For 9 films with (11-20) faces, we calculated minimum direct gap and electron affinity with MS2, using VASP. The results are given in the following table. Structural relaxation had been done separately, with PBE, prior to the calculations reported here.

\begin{tabular}{lrrrr}
\hline
crystal & crystal structure & film & minimum direct gap (eV) & electron affinity (eV) \\
\hline
NaAuTe(11-20) & P6\_3/mmc & 7.1 Å & 1.692 & 3.6 \\
NaScTeS(11-20) & R3m & 6.0 Å & 1.268 & 3.5 \\
InN(11-20) & wurtzite & 7.1 Å & 0.689 & 4.8 \\
Na2BrCl(11-20) & R-3m & 10.4 Å & 4.412 & 1.8 \\
Al5As4P(11-20) & R3m & 6.0 Å & 0.590 & 5.0 \\
CaCd2As2(11-20) & P-3m1 & 4.5 Å & 1.186 & 3.6 \\
GeSnTeSe(11-20) & R3m & 6.3 Å & 0.905 & 4.3 \\
Cd2TeSe(11-20) & P3m1 & 9.1 Å & 1.724 & 4.0 \\
GeTe(11-20) & R3m & 6.3 Å & 0.682 & 4.4 \\
\hline
\end{tabular}

Of all entries, Na2BrCl(11-20) shows the smallest electron affinity, 1.8 eV, and Al5As4P(11-20) the largest, 5.0 eV. When the crystals are compared pairwise, the one with the larger electron affinity mostly has the smaller minimum direct gap. Not every pair follows the rule. For Cd2TeSe(11-20) the electron affinity is 4.0 eV and for NaScTeS(11-20) it is 3.5 eV, yet the minimum direct gap of Cd2TeSe(11-20) (1.724 eV) is larger than that of NaScTeS(11-20) (1.268 eV).